**Calculated outward shift of the neighbours and defect formation energy of point defects in crystals that contain titanium**

This table holds calculated outward shift of the neighbours and defect formation energy for 12 point defects in crystals that contain titanium. I ran the calculations in VASP at the PBEsol level.

<table>
<tr><th>crystal</th><th>crystal structure</th><th>defect</th><th>mean outward shift of neighbours (Å)</th><th>defect formation energy (eV)</th></tr>
<tr><td>HfTiCO</td><td>R3m</td><td>Hf vacancy, cell of 27 atoms</td><td>0.09</td><td>2.94</td></tr>
<tr><td>Ti3NbO8</td><td>P2/m</td><td>O vacancy (site 2 of 4), cell of 23 atoms</td><td>0.26</td><td>5.35</td></tr>
<tr><td>TiCoSb</td><td>half-Heusler</td><td>Ti vacancy, cell of 23 atoms</td><td>0.02</td><td>4.05</td></tr>
<tr><td>TiSiC2</td><td>P3m1</td><td>Si vacancy, cell of 35 atoms</td><td>-0.67</td><td>5.08</td></tr>
<tr><td>HfTi3O8</td><td>Cmmm</td><td>O vacancy (site 1 of 3), cell of 23 atoms</td><td>0.34</td><td>5.19</td></tr>
<tr><td>TiO2</td><td>rutile</td><td>Ti vacancy, cell of 23 atoms</td><td>0.20</td><td>15.09</td></tr>
<tr><td>TiNbMoSi6</td><td>P2</td><td>Mo vacancy, cell of 35 atoms</td><td>-0.05</td><td>3.73</td></tr>
<tr><td>Ti2TaNbAl12</td><td>Pmmm</td><td>Al vacancy (site 6 of 6), cell of 31 atoms</td><td>-0.05</td><td>2.85</td></tr>
<tr><td>HfTiSi4</td><td>Amm2</td><td>Ti-on-Hf antisite, cell of 30 atoms</td><td>-0.04</td><td>0.09</td></tr>
<tr><td>Ba3ZrTi2O9</td><td>Cmm2</td><td>O vacancy (next to 1 Ti), cell of 29 atoms</td><td>0.30</td><td>5.67</td></tr>
<tr><td>Ba2ZrTiO6</td><td>Amm2</td><td>O vacancy (next to 1 Ti), cell of 29 atoms</td><td>0.35</td><td>5.67</td></tr>
<tr><td>Ti3TaSi4</td><td>Pmmm</td><td>Ti-on-Ta antisite, cell of 32 atoms</td><td>-0.02</td><td>-0.62</td></tr>
</table>

I find that a larger outward shift of the neighbours usually goes with a higher defect formation energy here. One deviation concerns the Ti-on-Ta antisite in Ti3TaSi4 and the Si vacancy in TiSiC2: with -0.02 Å against -0.67 Å, the Ti-on-Ta antisite in Ti3TaSi4 has the larger outward shift of the neighbours, yet its defect formation energy, -0.62 eV, is lower than the 5.08 eV of the Si vacancy in TiSiC2. The O vacancy in HfTi3O8 and the Ti vacancy in TiO2 also go against the tendency: the O vacancy in HfTi3O8 has the larger outward shift of the neighbours (0.34 Å against 0.20 Å), yet its defect formation energy is lower than that of the Ti vacancy in TiO2 (5.19 eV against 15.09 eV). Separating out the 6 crystals that contain oxygen gives a mean outward shift of the neighbours of 0.26 Å for them and -0.14 Å for the rest. No crystal here has an outward shift of the neighbours above that of the O vacancy in Ba2ZrTiO6 (0.35 Å) or below that of the Si vacancy in TiSiC2 (-0.67 Å). For the neutral defects listed, the energies are relative to the pure elements, with which atoms are exchanged.